For 13 films that contain tellurium, the ionisation energy and band gap below were calculated with LDA in SIESTA.

| crystal | crystal structure | film | ionisation energy (eV) | band gap (eV) |
|---|---|---|---|---|
| MgCdTe2(11-20) | P3m1 | 4.6 Å | 5.959 | 2.78 |
| Cd2TeS(110) | – | 9 Å, S at the surface | 5.658 | 1.08 |
| Hg3TeS2(110) | – | 7 Å, S at the surface | 5.660 | 0.49 |
| CaTe(110) | rock salt | 20.0 Å | 4.205 | 1.28 |
| GeTe(11-20) | R3m | 16.9 Å | 4.884 | 0.64 |
| Zn3TeSe2(10-10) | – | 10 Å, Te at the surface | 5.212 | 1.21 |
| ZnTe(110) | zinc blende | 13.1 Å | 5.302 | 1.83 |
| Hg3TeSe2(110) | – | 7 Å, Se at the surface | 5.595 | 0.73 |
| CdTe(110) | – | 9 Å, Te at the surface | 5.419 | 1.57 |
| GaInTeS(100) | Pmn2_1 | 8.2 Å | 5.489 | 0.49 |
| GeSnTeSe(11-20) | R3m | 6.3 Å | 4.708 | 0.43 |
| PbTe(010) | – | 8 Å, Te at the surface | 4.896 | 0.54 |
| InCuTe2(110) | I-42d | 4.4 Å | 4.971 | 0.98 |

The ionisation energy ranges from 4.205 eV for CaTe(110) to 5.959 eV for MgCdTe2(11-20). Knowing the band gap of a crystal in this table says little about its ionisation energy. The 3 crystals that contain cadmium have a mean ionisation energy of 5.679 eV, the others one of 5.092 eV.